## Computed band gaps for crystals of space group R3

Calculations with TPSS in VASP have now been completed for 7 crystals of space group R3, and the table presents the resulting band gaps. Before the present calculations, PBE had been used to relax the crystal structures. The mean atomic mass is included for reference. It is obtained from the formula and does not depend on the calculations.

| crystal | mean atomic mass (u) | band gap (eV) |
|---|---|---|
| Hf3W3BiSb | 177.2 | 0.000 |
| Li2TaNbSe6 | 76.2 | 0.417 |
| GaIn3O6 | 51.0 | 1.221 |
| HfZn2GeO6 | 47.8 | 2.893 |
| Mg2TiGeO6 | 26.5 | 3.314 |
| Li2TaNbO6 | 38.4 | 3.655 |
| ScAl2GaO6 | 26.5 | 4.542 |

Among all entries, the band gap is largest for ScAl2GaO6, with 4.542 eV, and smallest for Hf3W3BiSb, with 0.000 eV. On the whole, mean atomic mass and band gap move in opposite directions across the table, although individual crystals depart from this. One departure from the trend concerns Li2TaNbO6 and Mg2TiGeO6. With a mean atomic mass of 38.4 u, Li2TaNbO6 lies above Mg2TiGeO6 at 26.5 u, but its band gap, 3.655 eV, is larger than that of Mg2TiGeO6, 3.314 eV.

These calculations leave open whether all of the crystals can actually be made, and some of them have so far existed only on paper.